Computed band gap and effective electron mass of selected crystals of three elements

We calculated the band gap and effective electron mass of 9 crystals of three elements with revPBE, using ABINIT. The table shows the results. The crystal structures had been relaxed with PBE before these calculations.

```
crystal,structure,band gap (eV),electron mass (mₑ)
YAlN2,P3m1,2.00,0.3
HfSnO4,P-4m2,1.87,0.3
BaPt2Te3,P4_12_12,0.78,0.9
HfGeO4,P-4m2,1.10,0.3
LiIO4,I4_1/a,2.22,0.7
Si4SnC5,R3m,1.13,0.4
MgZn2O3,Cm,1.49,0.2
MgZn3O4,Pmm2,1.38,0.2
MgSnN2,P-4m2,0.84,0.1
```

Among these crystals, the band gap is largest for LiIO4 (2.22 eV) and smallest for BaPt2Te3 (0.78 eV). The effective electron mass does not follow the band gap in any clear way for these crystals.